# Calculated work function and density of states near the Fermi level of films that contain molybdenum

The table below gives the work function and density of states near the Fermi level of 7 films that contain molybdenum, calculated with PBEsol in VASP.

```
crystal           crystal structure                    film  work function (eV)  DOS within 0.2 eV of the Fermi level (states/eV per atom)
Zr3W2MoC6(11-20)                  –  9 Å, Mo at the surface                3.75                                                       0.58
W2Mo(10-10)               CdI2 type                   3.9 Å                4.34                                                       1.02
Mo2C(010)                      Pbcn                  12.0 Å                4.19                                                       0.62
NbW2Mo(010)                       –  9 Å, Nb at the surface                4.74                                                       0.71
WMo3N4(11-20)                 P-6m2                   7.1 Å                4.39                                                       0.59
TaMo3N4(10-10)                    –   7 Å, N at the surface                4.63                                                       0.56
TiMoSi4(001)                   P2/c                   8.9 Å                4.82                                                       0.58
```

Of the crystals in the table, W2Mo(10-10) has the highest density of states near the Fermi level, at 1.02 states/eV per atom, and TaMo3N4(10-10) has the lowest density of states near the Fermi level, at 0.56 states/eV per atom. In this table, the density of states near the Fermi level and the work function do not appear to be related in any clear way. Averaged over the 4 crystals that contain tungsten, the density of states near the Fermi level is 0.72 states/eV per atom. For the remaining crystals it is 0.59 states/eV per atom.